# Calculated longitudinal speed of sound, Debye temperature, Poisson's ratio and density for crystals of two elements

The numbers below are calculated, not measured. They give longitudinal speed of sound, Debye temperature, Poisson's ratio and density for 10 crystals of two elements, from r2SCAN runs in the unnamed code.

| crystal | structure | longitudinal speed of sound (km/s) | elastic Debye temperature (K) | Poisson's ratio | density (g/cm³) |
|---|---|---|---|---|---|
| TaN | rock salt | 5.8 | 420.9 | 0.35 | 15.239 |
| LaS | rock salt | 5.0 | 311.3 | 0.29 | 5.560 |
| TiSi2 | Fddd | 8.7 | 742.5 | 0.18 | 4.125 |
| CoSi2 | fluorite | 7.7 | 563.0 | 0.32 | 5.092 |
| HfN | rock salt | 6.1 | 518.2 | 0.25 | 13.796 |
| WMo | P4/mmm | 5.7 | 399.9 | 0.30 | 14.732 |
| ZnS | rock salt | 5.8 | 431.4 | 0.27 | 4.990 |
| PbSe | rock salt | 3.4 | 205.0 | 0.26 | 8.062 |
| TaSi2 | Fddd | 6.2 | 511.5 | 0.20 | 9.017 |
| CdO | wurtzite | 4.3 | 204.3 | 0.43 | 6.562 |

The highest Debye temperature in the table belongs to TiSi2 (742.5 K). The lowest belongs to CdO (204.3 K). There is a rough trend. A higher Debye temperature mostly comes with a higher longitudinal speed of sound. Compare HfN with TaSi2. HfN has a higher Debye temperature (518.2 K against 511.5 K). Its longitudinal speed of sound, though, is lower: 6.1 km/s against 6.2 km/s.